The density, mean nearest-neighbour distance and effective electron mass of 8 crystals with the half-Heusler structure that contain bismuth have been calculated with r2SCAN, using VASP. The results are collected in the following table.

| crystal | density (g/cm³) | mean nearest-neighbour distance (Å) | electron mass (mₑ) |
|---|---|---|---|
| VFeBi | 10.2 | 2.552 | 0.63 |
| TiCoBi | 9.8 | 2.593 | 1.95 |
| TaFeBi | 13.4 | 2.616 | 0.38 |
| NbFeBi | 10.7 | 2.618 | 0.36 |
| HfCoBi | 12.8 | 2.660 | 1.38 |
| ZrCoBi | 10.1 | 2.678 | 1.55 |
| TaRuBi | 13.2 | 2.716 | 0.20 |
| NbRuBi | 10.8 | 2.718 | 0.32 |

A tendency is seen for the density to fall as the effective electron mass rises: a larger effective electron mass mostly goes with a lower density. One exception is given by TaFeBi, whose effective electron mass (0.38 mₑ) is larger than that of NbRuBi (0.32 mₑ) while its density (13.4 g/cm³) is higher than that of NbRuBi (10.8 g/cm³). A deviation of the same kind is observed for HfCoBi relative to NbFeBi. The effective electron mass of HfCoBi is larger, at 1.38 mₑ against 0.36 mₑ, but a higher density is obtained for it (12.8 g/cm³ against 10.7 g/cm³). A mean effective electron mass of 1.63 mₑ is found for the 3 crystals that contain cobalt, compared with 0.38 mₑ for the rest.